## Calculated values of mean nearest-neighbour distance, electron affinity and ionisation energy for single layers

The table lists the mean nearest-neighbour distance, electron affinity and ionisation energy of 7 single layers, calculated with RPBE in Quantum ESPRESSO.

| crystal | mean nearest-neighbour distance (Å) | electron affinity (eV) | ionisation energy (eV) |
|---|---|---|---|
| WMoTe4 | 2.76 | 3.67 | 4.651 |
| MoTe2 | 2.76 | 3.78 | 4.788 |
| WMoSe4 | 2.56 | 3.72 | 5.119 |
| MoSe2 | 2.56 | 3.86 | 5.230 |
| InTe | 2.89 | 4.14 | 5.332 |
| InSe | 2.71 | 4.56 | 5.839 |
| VS2 | 2.38 | 5.75 | 5.871 |

A higher ionisation energy tended to go with a larger electron affinity. Against this, WMoSe4 had a higher ionisation energy than MoTe2 (5.119 eV and 4.788 eV), while its electron affinity was smaller (3.72 eV and 3.78 eV).